The mean nearest-neighbour distance and formation energy of crystals of three elements

Each of the 12 crystals of three elements in this table comes with its mean nearest-neighbour distance and formation energy, as calculated with PET-OMat-S in UPET.

```
crystal            mean nearest-neighbour distance (Å)  formation energy (eV/atom)
Fe2SbBr (R-3m)                                   2.639                      0.4279
In2PN (P3m1)                                     2.299                      0.0652
Zn3Cu3P4 (P-43m)                                 2.375                      0.0329
TiTa3C4 (P3m1)                                   2.067                     −0.1510
Al6Co2Ni (P-31m)                                 2.460                     −0.2432
Sn5Te4Se (C2/m)                                  3.125                     −0.3211
VMoSi4 (Cmme)                                    2.572                     −0.4539
Zr2InC (P6_3/mmc)                                2.527                     −0.7448
ThPd2Ge2 (I4/mmm)                                2.666                     −0.8125
Ti2TeS2 (I4_1md)                                 2.421                     −0.9062
Sc3Ga2N5 (R-3m)                                  2.203                     −1.1697
Zr3CN2 (P2_1/m)                                  2.297                     −1.5586
```

In this table, formation energy and mean nearest-neighbour distance show no clear connection. Averaged over the 3 crystals that contain nitrogen, the formation energy is −0.8877 eV/atom. Averaged over all the others, it is −0.3524 eV/atom.